For 11 crystals of space group I4_1/a that contain oxygen, the elastic constant C44, refractive index, elastic constant C12 and Grüneisen parameter given below were calculated with PBEsol using VASP 6.6.1.

```json
[
  {"crystal": "MoPbO4", "C44 (GPa)": 25.86, "long-wavelength refractive index": 2.346, "C12 (GPa)": 70, "Grüneisen parameter at 300 K": 1.573},
  {"crystal": "RbTcO4", "C44 (GPa)": 11.08, "long-wavelength refractive index": 1.657, "C12 (GPa)": 16, "Grüneisen parameter at 300 K": 1.519},
  {"crystal": "KTcO4", "C44 (GPa)": 13.51, "long-wavelength refractive index": 1.679, "C12 (GPa)": 16, "Grüneisen parameter at 300 K": 1.512},
  {"crystal": "NaIO4", "C44 (GPa)": 14.31, "long-wavelength refractive index": 1.831, "C12 (GPa)": 19, "Grüneisen parameter at 300 K": 1.444},
  {"crystal": "CaSeO4", "C44 (GPa)": 38.41, "long-wavelength refractive index": 1.848, "C12 (GPa)": 69, "Grüneisen parameter at 300 K": 1.436},
  {"crystal": "InAsO4", "C44 (GPa)": 36.50, "long-wavelength refractive index": 2.198, "C12 (GPa)": 142, "Grüneisen parameter at 300 K": 1.323},
  {"crystal": "SnSiO4", "C44 (GPa)": 53.64, "long-wavelength refractive index": 2.115, "C12 (GPa)": 184, "Grüneisen parameter at 300 K": 1.317},
  {"crystal": "CaMoO4", "C44 (GPa)": 33.00, "long-wavelength refractive index": 2.020, "C12 (GPa)": 65, "Grüneisen parameter at 300 K": 1.246},
  {"crystal": "BaMoO4", "C44 (GPa)": 27.90, "long-wavelength refractive index": 1.918, "C12 (GPa)": 58, "Grüneisen parameter at 300 K": 1.194},
  {"crystal": "BaWO4", "C44 (GPa)": 26.86, "long-wavelength refractive index": 1.891, "C12 (GPa)": 60, "Grüneisen parameter at 300 K": 1.140},
  {"crystal": "HfGeO4", "C44 (GPa)": 80.82, "long-wavelength refractive index": 2.168, "C12 (GPa)": 179, "Grüneisen parameter at 300 K": 1.043}
]
```

Among the crystals listed, MoPbO4 has the highest refractive index, at 2.346, and RbTcO4 the lowest refractive index, at 1.657. In most pairs of crystals, the one whose elastic constant C12 is higher also has the higher refractive index. Take SnSiO4 and MoPbO4. The elastic constant C12 of SnSiO4 is higher, 184 GPa against 70 GPa, but its refractive index, 2.115, is lower than that of MoPbO4, 2.346. Likewise, CaSeO4 and BaMoO4 do not follow the pattern. With 69 GPa, CaSeO4 has the higher elastic constant C12 of the two, compared with 58 GPa for BaMoO4, yet the refractive index of CaSeO4 (1.848) is lower than that of BaMoO4 (1.918). Although their elastic constant C12 is almost equal (70 GPa for MoPbO4, 69 GPa for CaSeO4), the two crystals differ markedly in refractive index, with 2.346 and 1.848.